## Crystals that contain titanium compared by elastic constant C13, mean nearest-neighbour distance and density

Below are 9 crystals that contain titanium with their elastic constant C13, mean nearest-neighbour distance and density, as calculated using UPET with PET-OMat-S.

```
crystal              C13 (GPa)  mean nearest-neighbour distance (Å)  density (g/cm³)
TiTaW5Mo (R3m)             199                                 2.74             15.9
Ti3Ir3Si2Ge (P-62m)        149                                 2.51             10.4
TiMoCS (P-6m2)             136                                 2.24              6.2
Ti3Nb3SiGe2 (P-62m)        117                                 2.61              6.7
Ti2AlCu (P4mm)             103                                 2.67              5.0
TiCu (WC type)              96                                 2.71              6.4
LaTiAl4 (P6/mmm)            49                                 2.77              4.0
NaTiAs (P4/nmm)             26                                 2.77              3.8
TiSn3S8 (R-3m)              17                                 2.53              3.9
```

At the top of the density range sits TiTaW5Mo with 15.9 g/cm³. At the bottom is NaTiAs with 3.8 g/cm³. Crystals with a higher density mostly have a higher elastic constant C13 as well, though not in every case. Compare Ti3Nb3SiGe2 with TiMoCS. The density of Ti3Nb3SiGe2 is higher (6.7 g/cm³ against 6.2 g/cm³), yet its elastic constant C13 (117 GPa) is lower than that of TiMoCS (136 GPa).